The table below lists the mean nearest-neighbour distance and surface energy of 10 films that contain vanadium, all calculated with MACE-MPA-0 in MACE.

| crystal | crystal structure | film | mean nearest-neighbour distance (Å) | surface energy (J/m²) |
|---|---|---|---|---|
| VW2Si6(001) | Immm | 19.0 Å | 2.54 | 2.550 |
| VWSi3Ge(010) | Amm2 | 6.8 Å | 2.53 | 1.625 |
| VMn2Al(110) | Heusler | 6.1 Å | 2.47 | 2.319 |
| VMnP2(010) | Pmn2_1 | 15.8 Å | 2.33 | 2.100 |
| Sr2VO4(001) | I4/mmm | 6.3 Å | 2.14 | 0.612 |
| TaVN2(11-20) | P-6m2 | 5.7 Å | 1.98 | 1.863 |
| VMnC(100) | I-4m2 | 3.9 Å | 1.98 | 1.946 |
| HfVO4(100) | Cmmm | 6.5 Å | 1.91 | 0.303 |
| VN(110) | zinc blende | 10.8 Å | 1.85 | 1.158 |
| VO2(001) | rutile | 5.7 Å | 1.81 | 1.131 |

Of the crystals listed, VW2Si6(001) has the largest mean nearest-neighbour distance (2.54 Å) and VO2(001) the smallest (1.81 Å). There is a tendency, rather than a strict rule, for a larger mean nearest-neighbour distance to accompany a higher surface energy. Compare VWSi3Ge(010) with VMnP2(010). The mean nearest-neighbour distance is 2.53 Å for VWSi3Ge(010) and 2.33 Å for VMnP2(010), so VWSi3Ge(010) has the larger mean nearest-neighbour distance, but its surface energy is lower: 1.625 J/m² against 2.100 J/m². Compare VW2Si6(001) and VWSi3Ge(010): their mean nearest-neighbour distances are almost equal, at 2.54 Å and 2.53 Å, whereas their surface energies differ markedly, at 2.550 J/m² and 1.625 J/m².